Computed values of mean nearest-neighbour distance and density of states near the Fermi level for crystals that contain oxygen

Listed here are the mean nearest-neighbour distance and density of states near the Fermi level of 8 crystals that contain oxygen, each value calculated with PBE in VASP.

```
crystal             mean nearest-neighbour distance (Å)  DOS within 0.2 eV of the Fermi level (states/eV per atom)
LiFeAsO4 (I-4)                                    1.815                                                      0.691
Ba2HfTaO6 (P4/mmm)                                2.239                                                      0.199
Ba2NbFeO6 (P4/mmm)                                2.163                                                      0.242
ZnSnO2 (P-4m2)                                    2.108                                                      0.051
BaRuSO2 (P4/mmm)                                  2.313                                                      0.625
InCoO3 (P6_3/mmc)                                 1.976                                                      0.588
V3CrO6 (R3m)                                      1.752                                                      0.463
Ca2GaAuO4 (P4/mmm)                                2.209                                                      0.147
```

Sorting the crystals by mean nearest-neighbour distance does not bring their density of states near the Fermi level into any recognisable order. In this table the highest density of states near the Fermi level belongs to LiFeAsO4, with 0.691 states/eV per atom, and the lowest density of states near the Fermi level to ZnSnO2, with 0.051 states/eV per atom.